These are calculated values, not measured ones: density and volume per atom for 17 crystals that contain beryllium, computed with PET-MAD-S 1.6 using UPET. Unlike the other columns, the mean atomic mass comes from the formula, not from the calculations.

| crystal | structure | density (g/cm³) | volume per atom (Å³) | mean atomic mass (u) |
|---|---|---|---|---|
| Zn6Be4Te6Se3S | Pm | 5.16 | 23.6 | 73 |
| Be2Pb2As3P | R3m | 6.17 | 23.2 | 86 |
| ZnBeTeSe | P3m1 | 5.10 | 22.9 | 70 |
| ZnBeTeSe | R3m | 5.15 | 22.6 | 70 |
| BeSnAs2 | R3m | 5.12 | 22.5 | 69 |
| BeAuSb | P6_3mc | 8.87 | 20.5 | 109 |
| Be3Cd3SeS5 | P3m1 | 4.16 | 20.1 | 50 |
| BeSnP2 | I-42d | 3.95 | 19.9 | 47 |
| ZnBeSe2 | R3m | 4.84 | 19.9 | 58 |
| Be2TeSe | P-4m2 | 4.70 | 19.8 | 56 |
| BeSe | P4_2/mnm | 4.06 | 18.0 | 44 |
| BeS | P4_2/mnm | 2.27 | 15.0 | 21 |
| Be2TlBO3F2 | R32 | 4.73 | 12.4 | 35 |
| Mg3BeC2 | Pn-3m | 2.48 | 11.8 | 18 |
| BeCu2 | cubic Laves | 6.41 | 11.8 | 45 |
| BeO | P4_2/mnm | 2.93 | 7.1 | 13 |
| Be2C | antifluorite | 2.46 | 6.7 | 10 |

Of all entries, BeAuSb has the highest density (8.87 g/cm³), while the density of BeS is lowest (2.27 g/cm³). There is a tendency for the density to be higher where the mean atomic mass is higher. The trend breaks for ZnBeTeSe (P3m1) and BeCu2. Although ZnBeTeSe (P3m1) has the higher mean atomic mass of the two (70 u and 45 u), its density is lower, at 5.10 g/cm³ against 6.41 g/cm³. Comparing ZnBeTeSe (P3m1) with BeCu2, the mean atomic mass favours ZnBeTeSe (P3m1), yet BeCu2 is denser. The atoms of ZnBeTeSe (P3m1) occupy 22.9 Å³ each, against 11.8 Å³ in BeCu2, and since density is mass per atom over volume per atom, this accounts for the result.